Using UPET with PET-MAD-S 1.6, we computed formation energy, density and volume per atom for 7 crystals of two elements. The values follow. Only the mean atomic mass is not a calculated quantity, as it is set by the formula.

\begin{tabular}{lrrrrr}
\hline
crystal & structure & formation energy (eV/atom) & density (g/cm³) & volume per atom (Å³) & mean atomic mass (u) \\
\hline
YB4 & P4/mbm & -0.68 & 4.309 & 10.184 & 26.4 \\
Si7Sn3 & R3m & 0.16 & 3.779 & 24.288 & 55.3 \\
TiZn3 & Cu3Au type & -0.24 & 6.978 & 14.517 & 61.0 \\
Ge3Sn & Cm & 0.04 & 5.374 & 26.001 & 84.1 \\
MoGe & P2\_13 & -0.09 & 9.100 & 15.382 & 84.3 \\
La2Sb & I4/mmm & -1.06 & 6.738 & 32.825 & 133.2 \\
BaPb2 & Pnma & -0.61 & 7.946 & 38.435 & 183.9 \\
\hline
\end{tabular}

The highest density belongs to MoGe (9.100 g/cm³), the lowest to Si7Sn3 (3.779 g/cm³). Crystals whose density is higher tend to have a higher mean atomic mass as well. An exception: YB4 has the higher density (4.309 g/cm³ against 3.779 g/cm³ for Si7Sn3) but a lower mean atomic mass (26.4 u against 55.3 u). Although the atoms of Si7Sn3 are heavier, Si7Sn3 is the less dense of the two. Its volume per atom, 24.288 Å³, exceeds that of YB4, 10.184 Å³, and this accounts for the difference.